This data set contains 14 crystals of space group F-43m that contain oxygen. For each, the unnamed code with PBEsol provides the calculated elastic constant C44 and lattice parameter a.

| crystal | C44 (GPa) | a (Å) |
|---|---|---|
| SiPb6O8 | 27 | 10.5786 |
| SiSn6O8 | 28 | 10.2900 |
| SiGe6O8 | 30 | 9.8323 |
| Cu6SiO8 | 9 | 9.5838 |
| TiNi4PbO8 | 40 | 8.4658 |
| Zn4SiSnO8 | 65 | 8.4108 |
| TiZn4SiO8 | 74 | 8.2916 |
| Mg4TiSiO8 | 101 | 8.2386 |
| Mg4SiGeO8 | 119 | 8.1758 |
| TiNi4SiO8 | 65 | 8.1471 |
| SnSiO4 | 35 | 8.1275 |
| BaSrTiNbO6 | 96 | 7.9806 |
| BaCaAlRuO6 | 112 | 7.7108 |
| SiGeO4 | 62 | 7.6851 |

SiGeO4 shows the smallest lattice parameter a (7.6851 Å), while SiPb6O8 shows the largest (10.5786 Å). Crystals with a larger lattice parameter a mostly have a lower elastic constant C44. The tendency does not hold for Mg4TiSiO8 and SiGeO4. Although Mg4TiSiO8 has a larger lattice parameter a (8.2386 Å, against 7.6851 Å for SiGeO4), its elastic constant C44 of 101 GPa is higher than the 62 GPa of SiGeO4. TiZn4SiO8 also breaks the tendency: its lattice parameter a of 8.2916 Å is larger than the 8.1275 Å of SnSiO4, yet its elastic constant C44 of 74 GPa is higher than the 35 GPa of SnSiO4. The lattice parameter a hardly separates Mg4SiGeO8 (8.1758 Å) from SnSiO4 (8.1275 Å), yet their elastic constants C44 differ clearly, at 119 GPa and 35 GPa. The lattice parameter a climbs at each step of the series SiGe6O8 9.8323 Å, SiSn6O8 10.2900 Å, SiPb6O8 10.5786 Å, in which one element descends its group.